### Comparing ionisation energy, electron affinity and band gap in films with (001) faces that contain oxygen

The table below collects the ionisation energy, electron affinity and band gap for 14 films with (001) faces that contain oxygen, computed with PBE in VASP. These calculations start from structures relaxed earlier with another method, namely PBEsol.

| crystal | crystal structure | film | ionisation energy (eV) | electron affinity (eV) | band gap (eV) |
|---|---|---|---|---|---|
| ZrGeO4(001) | I4_1/a | 5.3 Å | 7.364 | 3.638 | 3.73 |
| LuVO4(001) | I4_1/a | 8.2 Å | 7.362 | 4.817 | 2.55 |
| Hf3Si2O10(001) | – | 8 Å, Si at the surface | 7.246 | 3.814 | 3.43 |
| ZrO2(001) | P2_1/c | 5.2 Å | 7.076 | 3.089 | 3.99 |
| CdSnO3(001) | C2/m | 14.1 Å | 6.906 | 5.974 | 0.93 |
| ScTaO4(001) | C2/m | 13.0 Å | 6.676 | 3.131 | 3.54 |
| Al4GeO8(001) | C2/m | 7.6 Å | 6.617 | 4.767 | 1.85 |
| TiO2(001) | Pnma | 13.5 Å | 6.606 | 3.975 | 2.63 |
| Al2Ge2O7(001) | C2/c | 4.6 Å | 6.596 | 3.290 | 3.31 |
| ZrHfO4(001) | P2_1/c | 8.0 Å | 6.343 | 2.953 | 3.39 |
| MgTi2O5(001) | Cmcm | 15.0 Å | 6.078 | 3.833 | 2.24 |
| HfO2(001) | rutile | 9.6 Å | 6.049 | 2.068 | 3.98 |
| HfSO(001) | P2_13 | 8.4 Å | 5.076 | 2.892 | 2.18 |
| Hf3V2O10(001) | – | 8 Å, V at the surface | 4.893 | 4.060 | 0.83 |

If we look down the electron affinity column, CdSnO3(001) has the largest electron affinity, 5.974 eV, while HfO2(001) has the smallest electron affinity, 2.068 eV. There's a trend here: go to a larger electron affinity and the band gap tends to be smaller. Not every pair fits. With 3.814 eV, Hf3Si2O10(001) has a larger electron affinity than HfSO(001) (2.892 eV), and still its band gap of 3.43 eV is larger than that of HfSO(001), 2.18 eV.